For 6 crystals that contain zinc, the table gives the densities of states near the Fermi level calculated with r2SCAN+SOC in the unnamed code. PBEsol was used beforehand to relax the crystal structures. The mean atomic mass is not a calculated result but follows from the formula.

\begin{tabular}{lrrr}
\hline
crystal & structure & mean atomic mass (u) & DOS within 0.2 eV of the Fermi level (states/eV per atom) \\
\hline
ZnSiSb2 & R3m & 84.25 & 0.16 \\
TiZnTe4 & P2/m & 103.94 & 0.38 \\
SrZnOsO4 & I4mm & 58.18 & 0.40 \\
ZnPdRuPb & P4mm & 120.02 & 0.40 \\
SrZnGaPt & R3m & 104.45 & 0.41 \\
ZnCoPt2O4 & P2/m & 72.31 & 0.50 \\
\hline
\end{tabular}

The highest density of states near the Fermi level in the table belongs to ZnCoPt2O4 (0.50 states/eV per atom), the lowest to ZnSiSb2 (0.16 states/eV per atom). Density of states near the Fermi level shows no clear dependence on mean atomic mass here.